I calculated the shortest interatomic distance and density for 13 crystals of two elements with PBEsol, using the unnamed plane-wave code, and list the results below. The mean atomic mass column comes from the formula alone, not from the calculations.

| crystal | shortest distance (Å) | density (g/cm³) | mean atomic mass (u) |
|---|---|---|---|
| MnAu2 (I4/mmm) | 2.74 | 15.5 | 149.63 |
| ReB2 (P6_3/mmc) | 1.82 | 12.8 | 69.28 |
| WSi2 (P6_222) | 2.56 | 10.0 | 80.00 |
| FeSb2 (Pnnm) | 2.53 | 8.6 | 99.79 |
| Ni3N (P6_322) | 1.86 | 8.3 | 47.52 |
| HgSe (zinc blende) | 2.66 | 8.1 | 139.78 |
| Fe2B (I4/mcm) | 2.08 | 7.9 | 40.83 |
| Zr2Ni (I4/mcm) | 2.57 | 7.5 | 80.38 |
| SnO (P4/nmm) | 2.21 | 6.9 | 67.35 |
| TiAl (P4/mmm) | 2.80 | 3.9 | 37.42 |
| ScAs (zinc blende) | 2.62 | 3.6 | 59.94 |
| ScAl3 (Cu3Au type) | 2.88 | 3.1 | 31.48 |
| MgH2 (rutile) | 1.93 | 1.4 | 8.77 |

There is no evident tendency linking density and shortest interatomic distance among these entries. The shortest interatomic distance is largest for ScAl3 and smallest for ReB2.